### Films that contain chlorine, calculated ionisation energy and mean nearest-neighbour distance

This section collects ionisation energy and mean nearest-neighbour distance for 10 films that contain chlorine. All values are my own LDA results from CP2K 2026.2.

```
crystal,crystal structure,film,ionisation energy (eV),mean nearest-neighbour distance (Å)
CuCl(11-20),wurtzite,5.6 Å,5.6,2.23
CdBiS2Cl(001),Pnma,6.3 Å,5.6,2.59
K3Se2Cl3O7(010),–,"8 Å, Se at the surface",5.8,1.82
KSClO3(001),–,"7 Å, S at the surface",5.9,1.75
K3S2Cl3O7(010),–,"8 Å, S at the surface",6.1,1.79
KCl(001),rock salt,15.6 Å,6.4,3.04
KClO4(001),–,"7 Å, O at the surface",7.5,1.67
CdCl2(001),Pnnm,7.8 Å,7.7,2.49
NaAsClF5(001),–,"8 Å, Cl at the surface",8.1,1.87
Ca3Cl2F4(111),–,"9 Å, Cl at the surface",9.1,2.39
```

In this set, knowing the mean nearest-neighbour distance of a crystal tells little about its ionisation energy. Among the 3 entries that contain sulfur, the ionisation energy averages 5.9 eV. The remaining crystals average 7.2 eV.